# Computed distance to the site's neighbours, change in volume per atom and gap between filled and empty levels for indium-doped crystals that contain carbon

I calculated the distance to the site's neighbours, change in volume per atom and gap between filled and empty levels of 6 indium-doped crystals that contain carbon with PBEsol in the unnamed code and list the results in the table below.

```
crystal  crystal structure                      defect  mean distance to neighbours (Å)  change in volume (%)  gap between filled and empty levels (eV)
TiSiC2                 R3m  In-doped, cell of 28 atoms                            2.219                 3.170                                      0.00
Sc4C3                I-43d  In-doped, cell of 28 atoms                            2.276                 0.651                                      0.28
Si3CO8                  C2  In-doped, cell of 48 atoms                            2.049                 3.739                                      0.02
MgCN2                 R-3m  In-doped, cell of 64 atoms                            2.372                 1.772                                      0.13
CuBC4N4              P-43m  In-doped, cell of 40 atoms                            2.067                 2.824                                      0.00
Si7C                  Pmm2  In-doped, cell of 32 atoms                            2.539                 5.352                                      0.00
```

Crystals with a larger change in volume per atom tend to have a smaller gap between filled and empty levels. Compare In-doped Si3CO8 and In-doped CuBC4N4. The change in volume per atom of In-doped Si3CO8 is larger (3.739 % against 2.824 %), but its gap between filled and empty levels is larger (0.02 eV against 0.00 eV), contrary to the tendency. Averaged over the 3 crystals that contain silicon, the gap between filled and empty levels is 0.01 eV. The remaining crystals average 0.14 eV.